The table lists the maximum atomic spin moment, maximum shift of a host atom and gap between filled and empty levels of 13 gallium vacancies in crystals that contain nitrogen, calculated with PBE in VASP.

| crystal | crystal structure | defect | max. spin moment of an atom (μB) | max. shift of a host atom (Å) | gap between filled and empty levels (eV) |
|---|---|---|---|---|---|
| GaAlN2 | Pmc2_1 | Ga vacancy, cell of 31 atoms | 0.4 | 0.21 | 0.358 |
| AlGa3InN5 | Cm | Ga vacancy (site 1 of 3), cell of 29 atoms | 0.4 | 0.27 | 0.347 |
| AlGa5N6 | Cm | Ga vacancy (site 4 of 5), cell of 35 atoms | 0.4 | 0.22 | 0.142 |
| Al2GaInN4 | Pm | Ga vacancy, cell of 31 atoms | 0.4 | 0.28 | 0.140 |
| GaN | wurtzite | Ga vacancy, +4.5% biaxial strain in the (0001) plane, cell of 35 atoms | 0.5 | 0.31 | 0.100 |
| Ga3InN4 | P6_3mc | Ga vacancy, cell of 31 atoms | 0.5 | 0.29 | 0.087 |
| Ga4InN5 | R3m | Ga vacancy (site 4 of 4), cell of 29 atoms | 0.5 | 0.27 | 0.026 |
| AlGa2In3N6 | Cm | Ga vacancy (site 1 of 2), cell of 35 atoms | 0.5 | 0.31 | 0.017 |
| GaIn3N4 | P3m1 | Ga vacancy, cell of 31 atoms | 0.5 | 0.33 | 0.000 |
| GaInN2 | P3m1 | Ga vacancy (site 3 of 3), cell of 35 atoms | 0.5 | 0.43 | 0.000 |
| Al2Ga3InN6 | P3m1 | Ga vacancy (site 2 of 3), cell of 35 atoms | 0.5 | 0.27 | 0.000 |
| Ga2InN3 | P3m1 | Ga vacancy (site 1 of 4), cell of 35 atoms | 0.5 | 0.36 | 0.000 |
| AlGa4InN6 | P3m1 | Ga vacancy (site 2 of 4), cell of 35 atoms | 0.5 | 0.26 | 0.000 |

On the whole, the maximum atomic spin moment and the gap between filled and empty levels move in opposite directions, with a larger maximum atomic spin moment mostly matching a smaller gap between filled and empty levels. Separating the 10 crystals that contain indium from the rest gives mean gap between filled and empty levels values of 0.062 eV and 0.200 eV, respectively.